### Crystals that contain iridium and their calculated mean nearest-neighbour distance and Fermi velocity

We take 20 crystals that contain iridium and compare their mean nearest-neighbour distance and Fermi velocity, calculated with optB88-vdW using VASP.

| crystal | mean nearest-neighbour distance (Å) | mean Fermi velocity (×10⁵ m/s) |
|---|---|---|
| AlIr (CsCl type) | 2.61 | 3.7 |
| TaIr3 (Cu3Au type) | 2.78 | 6.0 |
| In2CuIr (P4/mmm) | 2.83 | 4.4 |
| LiAl2Ir (Heusler) | 2.62 | 7.8 |
| AlCuAgIr (P3m1) | 2.58 | 6.6 |
| IrMo (Pmma) | 2.73 | 5.3 |
| NbIr3 (Cu3Au type) | 2.78 | 5.9 |
| Al2CuIr (P4/mmm) | 2.59 | 7.1 |
| Cu2PtIr (R3m) | 2.60 | 3.4 |
| NbIr (P4/mmm) | 2.81 | 6.2 |
| Cu2Ir (CdI2 type) | 2.58 | 4.1 |
| LiIr2Sn (Heusler) | 2.70 | 9.2 |
| CuAgRhIr (P3m1) | 2.68 | 3.7 |
| IrW (Pmma) | 2.74 | 5.7 |
| GaIr (R-3m) | 2.64 | 5.9 |
| TaCo2Ir (P4/mmm) | 2.64 | 3.1 |
| HfIr3 (Cu3Au type) | 2.81 | 4.8 |
| CuAgIrRu (P3m1) | 2.66 | 4.5 |
| IrSn2 (fluorite) | 2.79 | 7.1 |
| NiIrSi2 (Pmm2) | 2.38 | 5.3 |

There is no clear pattern between Fermi velocity and mean nearest-neighbour distance across these crystals. Looking at mean nearest-neighbour distance, the range runs from 2.38 Å for NiIrSi2 up to 2.83 Å for In2CuIr.